Maximum atomic spin moment and defect formation energy of point defects in crystals that contain oxygen

For 8 point defects in crystals that contain oxygen, the maximum atomic spin moment and defect formation energy were computed at the PBEsol level with VASP. The table gives the results.

<table>
<tr><th>crystal</th><th>crystal structure</th><th>defect</th><th>max. spin moment of an atom (μB)</th><th>defect formation energy (eV)</th></tr>
<tr><td>MgZnO2</td><td>Pmn2_1</td><td>Zn vacancy, +2% biaxial strain in the (001) plane, cell of 31 atoms</td><td>0.28</td><td>5.967</td></tr>
<tr><td>EuO</td><td>rock salt</td><td>Eu vacancy, cell of 31 atoms</td><td>6.54</td><td>-3.811</td></tr>
<tr><td>Al2Co3GeO8</td><td>Imm2</td><td>O vacancy (next to 2 Al and 2 Co), cell of 27 atoms</td><td>2.33</td><td>4.872</td></tr>
<tr><td>MgZnSn2O6</td><td>R3</td><td>Zn-on-Sn antisite (site 2 of 2), cell of 40 atoms</td><td>0.18</td><td>4.264</td></tr>
<tr><td>InFe3O6</td><td>R3</td><td>Fe-on-In antisite, cell of 40 atoms</td><td>3.75</td><td>0.763</td></tr>
<tr><td>FeAl2O4</td><td>spinel</td><td>Li interstitial, cell of 29 atoms</td><td>3.36</td><td>1.037</td></tr>
<tr><td>MgAlInO4</td><td>R3m</td><td>Al vacancy, cell of 27 atoms</td><td>0.47</td><td>11.767</td></tr>
<tr><td>NaFeO2</td><td>P4_12_12</td><td>Fe vacancy, cell of 31 atoms</td><td>3.38</td><td>4.416</td></tr>
</table>

No crystal in the table exceeds the maximum atomic spin moment of the Eu vacancy in EuO, and none falls below that of the Zn-on-Sn antisite in MgZnSn2O6. As the maximum atomic spin moment grows, the defect formation energy tends to fall, though not in every case. Compare the O vacancy in Al2Co3GeO8 and the Zn-on-Sn antisite in MgZnSn2O6: the maximum atomic spin moment is 2.33 μB for the O vacancy in Al2Co3GeO8 and 0.18 μB for the Zn-on-Sn antisite in MgZnSn2O6, while the defect formation energy is 4.872 eV and 4.264 eV. Against the tendency, the defect formation energy of the O vacancy in Al2Co3GeO8 is higher. The mean maximum atomic spin moment is 0.31 μB for the 3 crystals that contain magnesium and 3.87 μB for the remaining ones.

The defects are neutral, and their energies are for atoms exchanged with the pure elements.